Here are 13 crystals of space group P3m1 with their mean nearest-neighbour distance and density, calculated with r2SCAN using GPAW. The average atomic mass column needs no calculation beyond the formula itself.

\begin{tabular}{lrrr}
\hline
crystal & mean nearest-neighbour distance (Å) & mean atomic mass (u) & density (g/cm³) \\
\hline
Zn2TeS & 2.411 & 72.60 & 5.08 \\
HgPbSe2 & 2.747 & 141.43 & 6.84 \\
Al2PN & 2.026 & 24.74 & 2.73 \\
Ge3Pb & 2.537 & 106.27 & 6.53 \\
Ge3Sn2Pb7 & 2.790 & 158.81 & 7.48 \\
HfV5CN5 & 2.094 & 42.94 & 7.62 \\
CaCdH2Cl2O2 & 1.730 & 32.18 & 3.46 \\
AlB2P2N & 1.861 & 20.76 & 3.07 \\
GaIn2As2P & 2.514 & 80.03 & 5.18 \\
Zn2Ga5Ge & 2.549 & 69.00 & 5.75 \\
Ru3Mo & 2.667 & 99.79 & 11.76 \\
LiGaO2 & 1.861 & 27.17 & 4.10 \\
Ti2Ta3Nb3C4 & 2.177 & 80.45 & 9.73 \\
\hline
\end{tabular}

The largest mean nearest-neighbour distance belongs to Ge3Sn2Pb7 (2.790 Å), while CaCdH2Cl2O2 has the smallest (1.730 Å). Broadly speaking, a crystal with a higher mean atomic mass also has a larger mean nearest-neighbour distance, but the pattern is not strict. Ti2Ta3Nb3C4 doesn't follow this. Its mean atomic mass is higher than that of Zn2Ga5Ge (80.45 u against 69.00 u), yet its mean nearest-neighbour distance, 2.177 Å, is smaller than the 2.549 Å of Zn2Ga5Ge.